Below are calculated values of the band gaps for 9 crystals that contain gallium, obtained with revPBE in SIESTA. The crystal structures had been relaxed beforehand with PBEsol. The mean atomic mass is not a result of the calculations but follows directly from the formula.

```
crystal            band gap (eV)  mean atomic mass (u)
Be3Ga (P-6m2)               0.00                 24.19
GaCuC2O6 (R-3)              0.68                 25.33
ScGaN2 (Imma)               0.16                 35.67
VGaC2 (P6_3mc)              0.44                 36.17
GaInN2 (Pmc2_1)             0.67                 53.14
TiGa (P4/mmm)               0.00                 58.80
GaAlAs2 (P-4m2)             1.31                 61.64
TiGa3 (I4/mmm)              0.00                 64.26
Ga2In2As3N (Fmm2)           0.00                 75.98
```

No consistent trend links the band gap to the mean atomic mass in these data. GaCuC2O6 and GaInN2 differ little in band gap, at 0.68 eV and 0.67 eV, but clearly in mean atomic mass, at 25.33 u and 53.14 u.